All values in this table were calculated with PET-OMat-S, using UPET. It covers the elastic constant C13, longitudinal speed of sound and Young's modulus of 13 crystals of space group P-3m1.

| crystal | C13 (GPa) | longitudinal speed of sound (km/s) | Young's modulus (GPa) |
|---|---|---|---|
| HfTi2CN2 | 142.7 | 7.541 | 404 |
| TaNb2C3 | 207.3 | 7.242 | 417 |
| CoRu4 | 143.2 | 6.400 | 391 |
| NbAl2Ru3 | 147.0 | 6.391 | 266 |
| Nb2AlAsS4 | 39.4 | 5.523 | 99 |
| Zn2SnS3 | 47.5 | 4.612 | 74 |
| AlCu2Ag | 71.2 | 4.502 | 92 |
| Ta2Mo | 169.2 | 4.444 | 165 |
| CaMg2Sb2 | 21.7 | 4.372 | 61 |
| Sm2TeS2 | 42.1 | 3.891 | 58 |
| Cd2SnTe2Se | 33.8 | 3.333 | 54 |
| SrMg2Bi2 | 18.1 | 3.230 | 50 |
| NbMnBi2 | 51.1 | 2.985 | 63 |

The highest elastic constant C13 in the table belonged to TaNb2C3, at 207.3 GPa, and the lowest to SrMg2Bi2, at 18.1 GPa. A higher elastic constant C13 mostly went together with a higher Young's modulus.

Ta2Mo and HfTi2CN2 went against this trend. Ta2Mo had the higher elastic constant C13 of the two (169.2 GPa against 142.7 GPa), yet its Young's modulus was lower: 165 GPa against 404 GPa. Comparing NbMnBi2 with Nb2AlAsS4 gave one more exception. For NbMnBi2, the elastic constant C13 was higher (51.1 GPa as opposed to 39.4 GPa), whereas the Young's modulus was lower (63 GPa as opposed to 99 GPa). Of the entries, 3 contain sulfur. Their mean elastic constant C13 was 43.0 GPa, against 100.5 GPa for the others.